For 7 crystals of space group Pn-3m we calculated the lattice parameter a and minimum optical phonon frequency with PBE, using the unnamed plane-wave code. The results are collected in the table below.

| crystal | a (Å) | min. optical phonon at Γ (cm⁻¹) |
|---|---|---|
| Cu2O | 4.30 | 71 |
| Ag2O | 4.81 | 44 |
| Na2O | 5.05 | 18 |
| Mg3P2 | 6.02 | -28 |
| Mg3As2 | 6.22 | -45 |
| In2O | 5.13 | -84 |
| Hg2O | 5.27 | -249 |

Of the crystals listed, Cu2O has the highest minimum optical phonon frequency (71 cm⁻¹) and Hg2O has the lowest minimum optical phonon frequency (-249 cm⁻¹). The table shows an inverse tendency between minimum optical phonon frequency and lattice parameter a. A higher minimum optical phonon frequency mostly comes with a smaller lattice parameter a.

Mg3P2 and In2O go against this tendency. The minimum optical phonon frequency of Mg3P2 (-28 cm⁻¹) is higher than that of In2O (-84 cm⁻¹), yet its lattice parameter a (6.02 Å) is larger than the lattice parameter a of In2O (5.13 Å). A second exception is Mg3As2, which has a higher minimum optical phonon frequency than Hg2O (-45 cm⁻¹ against -249 cm⁻¹), yet its lattice parameter a is larger than that of Hg2O (6.22 Å against 5.27 Å). When reading the table, treat a negative phonon frequency as an imaginary frequency. This means the structure, as computed, is not stable in this form.